Change in volume per atom, maximum gap near the Fermi level and distance to the site's neighbours for point defects in crystals that contain arsenic

Calculated values of change in volume per atom, maximum gap near the Fermi level and distance to the site's neighbours for 16 point defects in crystals that contain arsenic follow. Method: r2SCAN. Program: unnamed code.

```json
[
  {"crystal": "AlGa4InAs6", "crystal structure": "Cm", "defect": "Ge-doped, cell of 36 atoms", "change in volume (%)": 0.2, "max. gap near the Fermi level (eV)": 0.8, "mean distance to neighbours (Å)": 2.458},
  {"crystal": "GaInAs2", "crystal structure": "P3m1", "defect": "Zn-doped, cell of 32 atoms", "change in volume (%)": -1.8, "max. gap near the Fermi level (eV)": 0.2, "mean distance to neighbours (Å)": 2.441},
  {"crystal": "BaNi2As2O8", "crystal structure": "R-3", "defect": "P-doped, cell of 52 atoms", "change in volume (%)": -0.9, "max. gap near the Fermi level (eV)": 2.7, "mean distance to neighbours (Å)": 1.551},
  {"crystal": "Al2GaInSbAs3", "crystal structure": "P1", "defect": "16.7% Ge", "change in volume (%)": -0.9, "max. gap near the Fermi level (eV)": 0.7, "mean distance to neighbours (Å)": 2.471},
  {"crystal": "Al5GaAs2P4", "crystal structure": "P3m1", "defect": "In-doped, cell of 48 atoms", "change in volume (%)": 1.0, "max. gap near the Fermi level (eV)": 1.3, "mean distance to neighbours (Å)": 2.541},
  {"crystal": "Al2In2Sb3As", "crystal structure": "Pm", "defect": "P-doped, cell of 32 atoms", "change in volume (%)": -0.6, "max. gap near the Fermi level (eV)": 0.5, "mean distance to neighbours (Å)": 2.534},
  {"crystal": "Al4SbAsP2", "crystal structure": "Pm", "defect": "Ge-doped, cell of 32 atoms", "change in volume (%)": 0.0, "max. gap near the Fermi level (eV)": 0.7, "mean distance to neighbours (Å)": 2.439},
  {"crystal": "AlInAs2", "crystal structure": "I-42d", "defect": "25% Pb", "change in volume (%)": 2.6, "max. gap near the Fermi level (eV)": 0.3, "mean distance to neighbours (Å)": 2.801},
  {"crystal": "Ga5As4P", "crystal structure": "Cm", "defect": "Se-doped, cell of 50 atoms", "change in volume (%)": 1.1, "max. gap near the Fermi level (eV)": 1.1, "mean distance to neighbours (Å)": 2.558},
  {"crystal": "Cd2AsP3", "crystal structure": "C2", "defect": "Ga-doped, cell of 24 atoms", "change in volume (%)": -0.8, "max. gap near the Fermi level (eV)": 0.6, "mean distance to neighbours (Å)": 2.576},
  {"crystal": "Al2Ga2As3P", "crystal structure": "P-4m2", "defect": "Pb-doped, +0.5% biaxial strain in the (001) plane, cell of 32 atoms", "change in volume (%)": 1.8, "max. gap near the Fermi level (eV)": 0.8, "mean distance to neighbours (Å)": 2.732},
  {"crystal": "In4AsP3", "crystal structure": "P-43m", "defect": "Ge-doped, cell of 32 atoms", "change in volume (%)": 0.7, "max. gap near the Fermi level (eV)": 0.6, "mean distance to neighbours (Å)": 2.595},
  {"crystal": "Si3As4", "crystal structure": "P31c", "defect": "Ga-doped, cell of 28 atoms", "change in volume (%)": 0.5, "max. gap near the Fermi level (eV)": 0.4, "mean distance to neighbours (Å)": 2.456},
  {"crystal": "InAs", "crystal structure": "zinc blende", "defect": "Hf-doped, cell of 54 atoms", "change in volume (%)": 0.6, "max. gap near the Fermi level (eV)": 0.2, "mean distance to neighbours (Å)": 2.600},
  {"crystal": "GaInAsP", "crystal structure": "R3m", "defect": "Ge-doped, cell of 28 atoms", "change in volume (%)": 0.9, "max. gap near the Fermi level (eV)": 0.5, "mean distance to neighbours (Å)": 2.524},
  {"crystal": "Ga6Sb2AsP3", "crystal structure": "C2", "defect": "Cd-doped, cell of 36 atoms", "change in volume (%)": 0.9, "max. gap near the Fermi level (eV)": 0.6, "mean distance to neighbours (Å)": 2.622}
]
```

AlInAs2 with 25% Pb has the largest change in volume per atom in the table (2.6 %), and Zn-doped GaInAs2 has the smallest change in volume per atom (-1.8 %). In most cases, the change in volume per atom is larger where the distance to the site's neighbours is larger. Ga-doped Cd2AsP3 runs against this: its distance to the site's neighbours is larger than that of Ga-doped Si3As4 (2.576 Å against 2.456 Å), yet its change in volume per atom is smaller (-0.8 % against 0.5 %).